## Volume per atom and band gap of crystals that contain potassium

This table gives calculated volume per atom and band gap for 13 crystals that contain potassium. The method is vdW-DF-C09, and the calculations were done in SIESTA 5.4.2.

| crystal | volume per atom (Å³) | band gap (eV) |
|---|---|---|
| KV2HO6 (R3) | 12.29 | 2.19 |
| KYNb2O6 (I-42m) | 12.43 | 0.00 |
| KTaO3 (R3m) | 12.70 | 2.03 |
| KLaNb2O6 (I-42m) | 12.89 | 0.00 |
| KZnF3 (cubic perovskite) | 13.39 | 4.11 |
| KLaZrNbO6 (F-43m) | 13.48 | 0.00 |
| KCdCl3 (cubic perovskite) | 27.64 | 1.79 |
| K2Mg2SbP (P4mm) | 27.82 | 1.18 |
| KYSe2 (R-3m) | 28.10 | 1.86 |
| K2AgWBr6 (Fm-3m) | 29.11 | 0.00 |
| KLiTe (P4/nmm) | 29.23 | 2.59 |
| K4AgAuSb2 (C2/m) | 31.68 | 1.13 |
| CsKZnSe2 (P-4m2) | 31.72 | 0.69 |

No clear trend links the band gaps to the volumes per atom in these data. The volume per atom alone does not settle the band gap. KZnF3 and KLaZrNbO6 are close in volume per atom (13.39 Å³, 13.48 Å³) yet differ clearly in band gap (4.11 eV, 0.00 eV).

These are calculated crystals, and the calculations do not show that all of them can be made. Some have never existed outside of paper.